Formation energy, mean nearest-neighbour distance and density for a set of crystals that contain iron

I ran r2SCAN calculations in the unnamed code for 12 crystals that contain iron. The table gives the resulting formation energy, mean nearest-neighbour distance and density for each of them.

| crystal | formation energy (eV/atom) | mean nearest-neighbour distance (Å) | density (g/cm³) |
|---|---|---|---|
| FePbO2 (P4/mmm) | -0.68 | 2.42 | 8.7 |
| Al8FeRuOs2 (Pm) | -0.47 | 2.55 | 7.6 |
| La2AlFeO6 (Fm-3m) | -3.15 | 2.06 | 6.6 |
| Th3FePt2Pb3 (P-6) | -0.54 | 2.92 | 13.8 |
| Ba2NbFeO6 (Fm-3m) | -2.85 | 2.18 | 6.5 |
| FeCo8Ni3 (P-31m) | -0.02 | 2.47 | 9.0 |
| CaYFe2O5 (P4/mmm) | -2.45 | 2.08 | 5.0 |
| Ba2SrFe3O9 (P-3m1) | -2.22 | 2.11 | 6.3 |
| SrLaFe2O5 (P4/mmm) | -2.49 | 2.12 | 5.9 |
| Fe2TeSe3 (Pm) | -0.21 | 2.40 | 7.5 |
| FeNi2Ir3 (P3m1) | 0.19 | 2.50 | 16.6 |
| MnFe2Ni12Pt (R-3m) | -0.13 | 2.50 | 9.9 |

The largest mean nearest-neighbour distance in the table belongs to Th3FePt2Pb3 (2.92 Å), the smallest to La2AlFeO6 (2.06 Å). On the whole, density rises with mean nearest-neighbour distance in this table, though not in every case. Compare SrLaFe2O5 with La2AlFeO6: with mean nearest-neighbour distance values of 2.12 Å and 2.06 Å, the mean nearest-neighbour distance of SrLaFe2O5 is larger. Its density, however, is lower, at 5.9 g/cm³ against 6.6 g/cm³. With mean nearest-neighbour distance values of 2.47 Å and 2.50 Å, FeCo8Ni3 and FeNi2Ir3 are hard to tell apart by mean nearest-neighbour distance. Their density separates them clearly, 9.0 g/cm³ against 16.6 g/cm³.